### Calculated density and lattice parameter a of crystals of space group F-43m that contain bismuth

Calculations with PBE, carried out in SIESTA, provide the density and lattice parameter a of the 6 crystals of space group F-43m that contain bismuth listed below.

| crystal | density (g/cm³) | a (Å) |
|---|---|---|
| Cu2AgBi | 10.2 | 6.6187 |
| KSrSnBiO6 | 6.0 | 8.4725 |
| KSrHfBiO6 | 6.8 | 8.4055 |
| KSrTiBiO6 | 5.8 | 8.2110 |
| CaTaBiO6 | 6.4 | 8.1612 |
| Li2AgBi | 6.9 | 6.8358 |

The highest density in the table belongs to Cu2AgBi (10.2 g/cm³). The lowest belongs to KSrTiBiO6 (5.8 g/cm³). In general, crystals with a higher density have a smaller lattice parameter a, although the relation is not strict. One exception is KSrSnBiO6, compared with KSrTiBiO6. Although the density of KSrSnBiO6 is higher (6.0 g/cm³ against 5.8 g/cm³), its lattice parameter a (8.4725 Å) is larger than that of KSrTiBiO6 (8.2110 Å).

With PBE, volumes generally come out slightly too large, which makes the densities slightly too low.